# Table of band gap and lattice parameter c, crystals of space group P4mm that contain iodine

This table covers 6 crystals of space group P4mm that contain iodine. The columns give band gap and lattice parameter c, calculated with r2SCAN in the unnamed plane-wave code.

```
crystal,band gap (eV),c (Å)
Hf2Si2PI,0.00,9.4725
In2Ag2IBr2Cl,1.42,9.4666
Hf2Ge2PI,0.00,9.3140
Hf2Sn2PI,0.00,8.4679
In2Tl2IBr2Cl,1.82,8.2637
Ba2IBrF2,4.90,7.9837
```

Hf2Si2PI has the largest lattice parameter c in the table, 9.4725 Å. The smallest lattice parameter c belongs to Ba2IBrF2, with 7.9837 Å. Sorted by lattice parameter c, the crystals show a mostly falling band gap. A crystal with a larger lattice parameter c usually has a smaller band gap. In2Ag2IBr2Cl does not follow this. Its lattice parameter c is larger than that of Hf2Sn2PI, 9.4666 Å against 8.4679 Å. Yet its band gap is larger: 1.42 eV against 0.00 eV.